### Films that contain oxygen, computed ionisation energy and net spin moment per atom

For 8 films that contain oxygen, the ionisation energy and net spin moment per atom were calculated in the unnamed code with HSE06. The results are tabulated here. The crystal structures were relaxed beforehand with r2SCAN.

```
crystal         crystal structure    film  ionisation energy (eV)  net moment per atom (μB)
Sr2FeO3(001)                 Immm  12.4 Å                    2.39                     0.667
Nb2Cu3O8(010)                 P-1   9.6 Å                    2.68                     0.231
Mg4NiO5(100)                 C2/m  17.1 Å                    4.08                     0.200
Ba3IrO6(010)                 C2/m   6.0 Å                    4.40                     0.300
CaVO3(100)                   Pnma  10.6 Å                    4.86                     0.200
Ba2FeBiO6(110)              Fm-3m   8.7 Å                    5.76                     0.367
VO2(110)                   rutile  12.8 Å                    7.07                     0.333
TaCrO4(110)                I4_1md   7.0 Å                    8.13                     0.500
```

Across these crystals, the net spin moment per atom does not follow the ionisation energy in any clear way.